**Crystals that contain manganese compared by maximum atomic spin moments**

Here are 7 crystals that contain manganese. Their maximum atomic spin moments were calculated with r2SCAN in VASP. The crystal structures used here were relaxed with PBE+U first. The mean atomic mass column is taken from the formula, not calculated.

```
crystal      structure  mean atomic mass (u)  max. spin moment of an atom (μB)
Na4Li2Mn3O6       C2/c                 24.44                              4.38
Mn3NiAs2O9          C2                 34.49                              4.53
Mn7SbO12            Cm                 34.92                              3.92
NaMnAgO2          Cccm                 43.56                              4.23
CsMnF4            P4/n                 43.97                              3.79
Mn6PbO8          Fm-3m                 44.32                              4.15
Ba3MnZnO6         R-3c                 57.12                              2.91
```

Mn3NiAs2O9 has the largest maximum atomic spin moment (4.53 μB), Ba3MnZnO6 the smallest (2.91 μB). Where the mean atomic mass is higher, the maximum atomic spin moment is mostly smaller. An exception: Mn3NiAs2O9 has a higher mean atomic mass than Na4Li2Mn3O6 (34.49 u, 24.44 u), and still its maximum atomic spin moment is larger (4.53 μB, 4.38 μB).

These results say nothing about whether each crystal can be synthesised, and a few of them exist only on paper.